Here the calculated density and mean nearest-neighbour distance are shown for 9 crystals of three elements. The values come from GFN1-xTB calculations carried out in tblite. No calculation is involved in the mean atomic mass, which is obtained from the formula.

```
crystal           mean atomic mass (u)  density (g/cm³)  mean nearest-neighbour distance (Å)
AlB5N6 (P31m)                       14              3.4                                 1.60
AlB5P6 (P-6m2)                      22              2.1                                 1.99
Si9GeC2 (P3m1)                      29              2.6                                 2.21
Al4AsP3 (P6_3mc)                    34              2.7                                 2.40
Ti4MoN5 (C2/m)                      36              6.4                                 2.02
Ti3SeS2 (P-6m2)                     48              4.8                                 2.56
Si5Ge2Sn (Cm)                       51              3.6                                 2.44
Ga3InP4 (Pm)                        56              4.0                                 2.44
Ga5SbP4 (R3m)                       59              4.2                                 2.45
```

The mean atomic mass mostly follows the mean nearest-neighbour distance, so that a larger mean nearest-neighbour distance tends to come with a higher mean atomic mass. One exception is Ti3SeS2 compared with Ga3InP4: its mean nearest-neighbour distance is larger, 2.56 Å against 2.44 Å, but its mean atomic mass of 48 u is lower than the 56 u of Ga3InP4. The mean nearest-neighbour distance ranges from 1.60 Å for AlB5N6 to 2.56 Å for Ti3SeS2.